**Calculated density and volume per atom of crystals that contain carbon**

The following table gives calculated values of density and volume per atom for 15 crystals that contain carbon. The calculations were carried out in UPET 0.3.1 at the PET-MAD-S 1.6 level. No calculation was needed for the mean atomic mass, which is obtained directly from the chemical formula.

```
crystal               density (g/cm³)  volume per atom (Å³)  mean atomic mass (u)
Ti7C3N4 (R3m)                   5.149                   9.8                  30.5
MgBeC (half-Heusler)            2.527                   9.9                  15.1
Ti2Nb2C3N (I4/mmm)              6.464                  10.6                  41.4
Na2CO3 (C2/m)                   2.618                  11.2                  17.7
MoC (Cmcm)                      7.910                  11.3                  54.0
Zr2TiC3 (P-3m1)                 6.050                  12.2                  44.4
Zr3HfC2N2 (Imm2)                8.384                  12.5                  63.0
Ta3AlC2 (P6_3/mmc)             12.496                  13.2                  99.0
Ti2GaC (P6_3/mmc)               5.400                  13.6                  44.4
In2W2BC (Amm2)                 11.757                  14.6                 103.4
GeSn3C4 (R3m)                   6.344                  15.6                  59.6
Ti4SeC (I-4m2)                  4.793                  16.3                  47.1
Ga2In3Tl3C6 (Pm)                8.089                  17.1                  83.5
GeSn4C3 (P3m1)                  6.519                  18.6                  72.9
Ge6SnC (P3m1)                   5.581                  21.1                  70.8
```

A general tendency emerges from the data, in that a larger volume per atom is usually found in crystals with a higher mean atomic mass. One pair that departs from this trend is Ta3AlC2 and Ti4SeC. Although the mean atomic mass of Ta3AlC2 is higher (99.0 u compared with 47.1 u), its volume per atom of 13.2 Å³ is smaller than the 16.3 Å³ found for Ti4SeC. A second departure from this tendency appears for In2W2BC and Ge6SnC: although In2W2BC has the higher mean atomic mass (103.4 u against 70.8 u), its volume per atom of 14.6 Å³ is smaller than the 21.1 Å³ found for Ge6SnC. The mean volume per atom amounts to 18.4 Å³ among the 3 crystals that contain germanium and to 12.7 Å³ among the remaining ones.